For 6 crystals of four elements, the table gives the elastic constant C44, basal-plane lattice thermal conductivity at 300 K and Young's modulus as calculated with PBEsol in VASP.

\begin{tabular}{lrrrr}
\hline
crystal & structure & C44 (GPa) & basal-plane lattice thermal conductivity at 300 K (W/(m K)) & Young's modulus (GPa) \\
\hline
Sc2AlGaN4 & I-4 & 98.6 & 32 & 151.3 \\
LiSnBO4 & I-4 & 47.2 & 9 & 104.4 \\
Al2GaAs2P & P3m1 & 37.7 & 35 & 108.2 \\
MgCdHgTe3 & P3m1 & 11.2 & 2 & 35.5 \\
YScAl2N4 & R3m & 137.8 & 8 & 334.4 \\
YAl2GaN4 & P-42m & 74.5 & 38 & 157.5 \\
\hline
\end{tabular}

In most cases, a crystal whose elastic constant C44 is higher also has a higher Young's modulus. An exception: Sc2AlGaN4, with a higher elastic constant C44 than YAl2GaN4 (98.6 GPa against 74.5 GPa), has a Young's modulus of 151.3 GPa, which is lower than the 157.5 GPa of YAl2GaN4. The elastic constant C44 ranges from 11.2 GPa for MgCdHgTe3 to 137.8 GPa for YScAl2N4. Averaged over the 3 crystals that contain nitrogen, the elastic constant C44 is 103.6 GPa. Averaged over the others, it is 32.0 GPa.